### Crystals that contain sulfur: band gap, effective electron mass and effective hole mass

The table lists the band gap, effective electron mass and effective hole mass of 11 crystals that contain sulfur, calculated with PBE in ABINIT. All crystal structures were relaxed beforehand with PBEsol.

| crystal | structure | band gap (eV) | electron mass (mₑ) | hole mass (mₑ) |
|---|---|---|---|---|
| ZnCdSeS | Pmm2 | 1.0 | 0.1 | 0.258 |
| Zn2SeS | P3m1 | 1.5 | 0.1 | 0.357 |
| ZnCd5Se4S2 | P3m1 | 0.7 | 0.1 | 0.270 |
| ZnHgS2 | P-4m2 | 0.6 | 0.1 | 0.190 |
| Ga2HgS4 | I-4 | 1.7 | 0.2 | 0.393 |
| CdS | zinc blende | 1.1 | 0.1 | 0.296 |
| ZnS | zinc blende | 2.2 | 0.2 | 0.373 |
| Zn3Be3Te2Se3S | P31m | 2.0 | 0.5 | 0.389 |
| KAg2PS4 | I-42m | 1.3 | 0.2 | 0.573 |
| ZnCd5S6 | R3 | 1.3 | 0.1 | 0.362 |
| AlGaHgS4 | I-4 | 1.9 | 0.2 | 0.433 |

Among the listed crystals, the effective hole mass is largest for KAg2PS4 (0.573 mₑ) and smallest for ZnHgS2 (0.190 mₑ). For most pairs of crystals in the table, the one with the larger effective hole mass also has the larger effective electron mass. Although the effective hole mass of KAg2PS4 (0.573 mₑ) is larger than that of Zn3Be3Te2Se3S (0.389 mₑ), the effective electron mass of KAg2PS4 (0.2 mₑ) is smaller than that of Zn3Be3Te2Se3S (0.5 mₑ). For the 7 crystals that contain zinc, the mean effective hole mass is 0.314 mₑ. For the remaining crystals it is 0.424 mₑ.